**Calculated volume per atom and formation energy of crystals that contain phosphorus**

This table covers 10 crystals that contain phosphorus. Its columns give the volume per atom and formation energy, computed with PBE+D3(BJ) using VASP. The mean atomic mass is given by the composition. The calculations do not produce it.

| crystal | volume per atom (Å³) | mean atomic mass (u) | formation energy (eV/atom) |
|---|---|---|---|
| AgP2HO6 (R32) | 8.0 | 26.68 | −0.785 |
| AsPN2Cl4 (Cm) | 23.8 | 34.46 | −0.376 |
| SbP (Aem2) | 24.0 | 76.37 | 0.215 |
| AlB2P3 (Amm2) | 17.7 | 23.59 | 0.335 |
| Cd2PI (P3m1) | 31.3 | 95.67 | −0.263 |
| InB7P8 (P-6m2) | 16.6 | 27.39 | 0.277 |
| SiPbP2 (P3m1) | 25.3 | 74.31 | 0.079 |
| AlB3P4 (C2/m) | 15.7 | 22.91 | 0.040 |
| As2P5I3 (Cm) | 26.0 | 68.54 | 0.012 |
| AlPO4 (I-42m) | 12.2 | 20.33 | −2.347 |

Put the mean atomic mass next to the volume per atom. Where the mean atomic mass is higher, the volume per atom is mostly larger as well. AgP2HO6 and AlB3P4 break the pattern. The mean atomic mass of AgP2HO6 is higher: 26.68 u against 22.91 u. But its volume per atom is smaller: 8.0 Å³ against 15.7 Å³. Group the crystals. The 3 that contain aluminium have a mean volume per atom of 15.2 Å³. The remaining ones have a mean of 22.1 Å³.